For each of 11 aluminium vacancies, the table gives maximum shift of a host atom, outward shift of the neighbours and defect formation energy. Values are results of PBE calculations carried out with GPAW.

| crystal | crystal structure | defect | max. shift of a host atom (Å) | mean outward shift of neighbours (Å) | defect formation energy (eV) |
|---|---|---|---|---|---|
| Al4C3 | R-3m | Al vacancy (1-fold site), cell of 48 atoms | 0.18 | 0.1 | 3.936 |
| Al3Ga3SbAs5 | P3m1 | Al vacancy (site 2 of 3), cell of 35 atoms | 0.34 | −0.2 | 3.596 |
| Al5As4P | R3m | Al vacancy (site 5 of 5), cell of 29 atoms | 0.20 | −0.1 | 4.092 |
| AlGaCu2S4 | P-3m1 | Al vacancy, cell of 31 atoms | 0.41 | 0.1 | 5.200 |
| Al2AsP | P-4m2 | Al vacancy, cell of 31 atoms | 0.20 | −0.1 | 4.508 |
| NbAl6Mo | P4/mmm | Al vacancy (next to 8 Al and 4 Nb), cell of 31 atoms | 0.09 | 0.0 | 1.129 |
| TaNbAl6 | P4/mmm | Al vacancy (next to 8 Al and 4 Nb), cell of 31 atoms | 0.06 | 0.0 | 2.095 |
| AlIn2P3 | P3m1 | Al vacancy, cell of 23 atoms | 0.33 | 0.1 | 4.504 |
| Al | fcc | Al vacancy, cell of 26 atoms | 0.04 | 0.0 | 0.607 |
| Al2Pt | antifluorite | Al vacancy, cell of 47 atoms | 0.05 | 0.0 | 0.981 |
| NbAl10W | P312 | Al vacancy (site 3 of 5), cell of 35 atoms | 0.13 | 0.0 | 2.018 |

The maximum shift of a host atom ranges from 0.04 Å for the Al vacancy in Al to 0.41 Å for the Al vacancy in AlGaCu2S4. There is a tendency for the maximum shift of a host atom to be larger in crystals whose defect formation energy is higher, with some exceptions. The Al vacancy in Al2AsP and the Al vacancy in Al3Ga3SbAs5 do not follow this tendency. The Al vacancy in Al2AsP has the higher defect formation energy (4.508 eV against 3.596 eV), but its maximum shift of a host atom (0.20 Å) is smaller than that of the Al vacancy in Al3Ga3SbAs5 (0.34 Å). Averaged over the 3 crystals that contain niobium, the maximum shift of a host atom is 0.09 Å, against 0.22 Å for the remaining crystals.

Only neutral defects are considered. Atoms are exchanged with the pure elements.